For this table we calculated the elastic constant C11, volume per atom and density of 9 crystals of three elements, using vdW-DF as implemented in SIESTA. Unlike the other columns, the mean atomic mass is worked out from the formula alone.

```
crystal         structure  C11 (GPa)  mean atomic mass (u)  volume per atom (Å³)  density (g/cm³)
Al2PN                P3m1        176                 24.74                 15.81              2.6
TaZnO3   cubic perovskite        374                 58.87                 12.92              7.6
PbTiO3   cubic perovskite        264                 60.61                 12.88              7.8
TaCdO3   cubic perovskite        348                 68.27                 13.29              8.5
PbZrO3   cubic perovskite        275                 69.28                 15.12              7.6
SnPbO3   cubic perovskite        243                 74.78                 14.87              8.4
TaHgO3   cubic perovskite        346                 85.91                 13.38             10.7
HfPbO3   cubic perovskite        286                 86.74                 14.80              9.7
LaNiAg              P-6m2         80                101.82                 23.56              7.2
```

The volume per atom mostly runs against the elastic constant C11: when the elastic constant C11 is higher, the volume per atom is usually smaller. An example that goes the other way: the elastic constant C11 of TaHgO3 (346 GPa) is higher than that of PbTiO3 (264 GPa), and still TaHgO3 has a larger volume per atom, 13.38 Å³ compared with 12.88 Å³.